Films with (100) faces: work function, density of states near the Fermi level and surface energy

For this part of the report we calculated the work function, density of states near the Fermi level and surface energy of 12 films with (100) faces using PBEsol in SIESTA, and the results are collected in the table.

| crystal | crystal structure | film | work function (eV) | DOS within 0.2 eV of the Fermi level (states/eV per atom) | surface energy (J/m²) |
|---|---|---|---|---|---|
| Mn2CoNiP2(100) | Pmn2_1 | 3.4 Å | 4.4 | 0.70 | 2.450 |
| CoNi2Si6(100) | I4/mmm | 3.8 Å | 4.6 | 0.40 | 1.750 |
| HfSi(100) | Pnma | 3.4 Å | 2.8 | 0.82 | 2.748 |
| TiVSi2(100) | Immm | 5.1 Å | 3.9 | 0.75 | 2.150 |
| GaIn4Te5(100) | C2/m | 12.4 Å | 4.2 | 0.37 | 0.445 |
| YCuAsP(100) | P4/nmm | 7.6 Å | 3.9 | 0.37 | 1.502 |
| Mn2CrSe3(100) | Immm | 7.4 Å | 4.1 | 0.55 | 0.841 |
| Zr2Ti2NbN5(100) | C2/m | 4.5 Å | 3.2 | 0.62 | 3.026 |
| LaFeGe3(100) | I4mm | 8.6 Å | 3.8 | 0.66 | 1.289 |
| Ni2SiGe(100) | P2_1 | 9.2 Å | 4.6 | 0.38 | 0.889 |
| Zr2InNi2(100) | P4/mbm | 3.6 Å | 3.3 | 1.15 | 2.241 |
| In4NiAg(100) | I422 | 6.7 Å | 4.1 | 0.46 | 0.757 |

In general, the surface energy and the density of states near the Fermi level go up together, although not in every case. YCuAsP(100) and In4NiAg(100) depart from this pattern. The surface energy is higher for YCuAsP(100) (1.502 J/m²) than for In4NiAg(100) (0.757 J/m²), yet the density of states near the Fermi level of YCuAsP(100), at 0.37 states/eV per atom, is lower than the 0.46 states/eV per atom found for In4NiAg(100).